Calculated density and shear modulus of crystals of two elements

For 13 crystals of two elements, SIESTA calculations at the AM05 level give the density and shear modulus shown below.

| crystal | structure | density (g/cm³) | shear modulus (GPa) |
|---|---|---|---|
| SnTe | rock salt | 6.411 | 30.80 |
| AgBr | zinc blende | 5.151 | 4.14 |
| WN2 | P6_3/mmc | 12.411 | 238.49 |
| NbP | I4_1md | 6.627 | 113.85 |
| CdS | wurtzite | 4.735 | 16.78 |
| InN | wurtzite | 6.766 | 49.02 |
| CdTe | wurtzite | 5.663 | 12.52 |
| NaH | rock salt | 1.401 | 19.15 |
| SrLa | WC type | 4.483 | 10.26 |
| CdSe | wurtzite | 5.470 | 15.03 |
| KI | rock salt | 3.042 | 5.70 |
| LiAg | CsCl type | 6.276 | 20.19 |
| NbAs | I4_1md | 8.076 | 95.57 |

The highest shear modulus belongs to WN2 (238.49 GPa), the lowest to AgBr (4.14 GPa). As density rises, shear modulus mostly rises too. AgBr and NaH break the pattern. The density of AgBr is higher (5.151 g/cm³ against 1.401 g/cm³), but its shear modulus is lower (4.14 GPa against 19.15 GPa).